# Band gaps of crystals of space group P2_1/c

The following table gives calculated band gaps for 16 crystals of space group P2_1/c. The calculations used PBE and were carried out in FLEUR MaX-R8.1. The structures used here were first relaxed with PBEsol. The tabulated values were then calculated on those fixed structures. The mean atomic mass follows from the formula, so it does not depend on the method used.

| crystal | mean atomic mass (u) | band gap (eV) |
|---|---|---|
| HfO2 | 70.16 | 4.1 |
| ZrHfO4 | 55.62 | 3.8 |
| ZrO2 | 41.07 | 3.6 |
| La2S2O | 71.59 | 2.3 |
| La2Se2O | 90.35 | 2.1 |
| TiSnO4 | 38.43 | 1.9 |
| SrLa2SnO6 | 58.01 | 1.9 |
| LaCuS2 | 66.64 | 1.3 |
| RuSbS | 84.96 | 1.0 |
| CrF2 | 30.00 | 0.9 |
| NaSb | 72.38 | 0.4 |
| TaIrO4 | 72.86 | 0.3 |
| TiVO4 | 27.13 | 0.0 |
| TaNbO4 | 56.31 | 0.0 |
| CoCuTe4 | 105.48 | 0.0 |
| HfVO4 | 48.90 | 0.0 |

In this table, mean atomic mass and band gap show no clear relation to each other. ZrHfO4 and TaNbO4 have nearly the same mean atomic mass (55.62 u and 56.31 u), but clearly different band gap: 3.8 eV against 0.0 eV. Group the rows into the 3 crystals that contain hafnium and the rest. The first group has a mean band gap of 2.6 eV, the second a mean of 1.2 eV.